Results for crystals that contain iron: density of states near the Fermi level, maximum atomic spin moment and degree of spin polarisation near the Fermi level

The following table holds calculated values of the density of states near the Fermi level, maximum atomic spin moment and degree of spin polarisation near the Fermi level for 14 crystals that contain iron. The calculations were done with PBEsol in SIESTA 5.4.2.

\begin{tabular}{lrrrr}
\hline
crystal & structure & DOS within 0.2 eV of the Fermi level (states/eV per atom) & max. spin moment of an atom (μB) & degree of spin polarisation (\%) \\
\hline
FeCo2NiB4 & Amm2 & 0.37 & 0.48 & 3 \\
FeNiP & P-62m & 0.63 & 1.31 & 72 \\
FeCoNi2B2 & Fmm2 & 0.92 & 1.98 & 37 \\
BaHfFe2O6 & P4/mmm & 0.49 & 2.12 & 61 \\
Fe2N3 & P-3m1 & 0.38 & 2.14 & 43 \\
FeNiSb & P-62m & 0.91 & 2.21 & 61 \\
MnFeCo2Ni & Fmm2 & 1.46 & 2.26 & 14 \\
BiFeO3 & cubic perovskite & 0.48 & 2.51 & 58 \\
Fe5Co2Ni3 & P4/mmm & 0.88 & 2.56 & 35 \\
FeCoPt & P3m1 & 1.17 & 2.77 & 67 \\
BaFe2SnO6 & R32 & 0.42 & 2.78 & 46 \\
Fe3Ni4Pt & P4/mmm & 0.70 & 2.79 & 55 \\
MnFeF6 & R-3 & 0.71 & 3.80 & 32 \\
MnFeO2 & I4\_1/amd & 0.73 & 4.18 & 34 \\
\hline
\end{tabular}

Of all crystals listed, MnFeCo2Ni has the highest density of states near the Fermi level, at 1.46 states/eV per atom, and FeCo2NiB4 the lowest, at 0.37 states/eV per atom. No clear tendency is found when the density of states near the Fermi level is compared with the maximum atomic spin moment in this set. The mean density of states near the Fermi level is 0.96 states/eV per atom among the 5 crystals that contain cobalt and 0.61 states/eV per atom among the others.